The table lists density, mean nearest-neighbour distance, band gap and effective hole mass for 12 crystals that contain yttrium, calculated with PBE in VASP.

\begin{tabular}{lrrrr}
\hline
crystal & density (g/cm³) & mean nearest-neighbour distance (Å) & band gap (eV) & hole mass (mₑ) \\
\hline
YScB2O6 (R-3) & 3.740 & 1.5550 & 4.459 & 1.6 \\
Y3Si6N11 (P4bm) & 4.036 & 1.8216 & 3.084 & 1.6 \\
YAl2Ga3N6 (Cm) & 4.891 & 1.9420 & 1.967 & 1.2 \\
YAl2InN4 (Pm) & 4.843 & 1.9726 & 1.065 & 1.3 \\
YAlGa4N6 (P3m1) & 5.269 & 1.9797 & 1.765 & 0.6 \\
LaYNb2O8 (P2) & 5.663 & 1.9910 & 3.384 & 2.0 \\
La2YAl3O9 (P-3m1) & 6.066 & 2.0399 & 3.227 & 0.9 \\
LaYZnO4 (I4mm) & 6.304 & 2.0860 & 0.735 & 0.7 \\
Y2Sc4Al3GaIn2N12 (C2) & 5.425 & 2.1371 & 1.630 & 0.5 \\
LiYSeO (P3m1) & 4.131 & 2.1788 & 1.503 & 0.6 \\
Y3Sc4GaN8 (Pm) & 5.151 & 2.2313 & 0.377 & 0.4 \\
LuYS3 (R32) & 4.827 & 2.6888 & 2.448 & 0.6 \\
\hline
\end{tabular}

Of all entries, LuYS3 has the largest mean nearest-neighbour distance (2.6888 Å) and YScB2O6 the smallest (1.5550 Å). The mean nearest-neighbour distance is mostly smaller where the effective hole mass is larger. LaYNb2O8 and YAl2Ga3N6 break the pattern. The effective hole mass of LaYNb2O8 is larger (2.0 mₑ against 1.2 mₑ), but its mean nearest-neighbour distance is larger (1.9910 Å against 1.9420 Å). A further exception is La2YAl3O9 against YAlGa4N6: its effective hole mass is larger (0.9 mₑ against 0.6 mₑ), but its mean nearest-neighbour distance is larger (2.0399 Å against 1.9797 Å).

Calculated with PBE, volumes are usually a little larger than measured. Densities are correspondingly a little too low.